Crystals of space group P3_121: lattice parameter a and density

The rows hold 9 crystals of space group P3_121. Their lattice parameter a and density are calculated values, obtained with LDA in CP2K. The mean atomic mass was not computed. It is read off the chemical formula.

```
crystal  mean atomic mass (u)  a (Å)  density (g/cm³)
TiO2                     26.6   5.65             2.32
SiS2                     30.7   5.60             2.53
B2O3                     13.9   4.30             2.69
CO2                      14.7   3.99             3.49
SiSe2                    62.0   5.91             4.29
Se                       79.0   3.95             5.68
Te                      127.6   4.33             6.60
CdSe                     95.7   4.11             6.72
HgS                     116.3   3.84             9.68
```

Density and mean atomic mass go together, as a rule. A higher density mostly comes with a higher mean atomic mass. One exception is B2O3. Its density is higher than that of TiO2, 2.69 g/cm³ against 2.32 g/cm³. Yet its mean atomic mass is lower, 13.9 u against 26.6 u. Volume per atom decides this case. It is 19.1 Å³ for TiO2 and 8.6 Å³ for B2O3. Density is mean atomic mass over that volume, so TiO2 is less dense despite its heavier atoms. HgS has the highest density in the table, 9.68 g/cm³. TiO2 has the lowest density, 2.32 g/cm³. Split the table. The 3 crystals that contain oxygen average 2.83 g/cm³ in density, the remaining ones 5.92 g/cm³.

LDA usually underestimates volumes slightly. The densities are then slightly overestimated.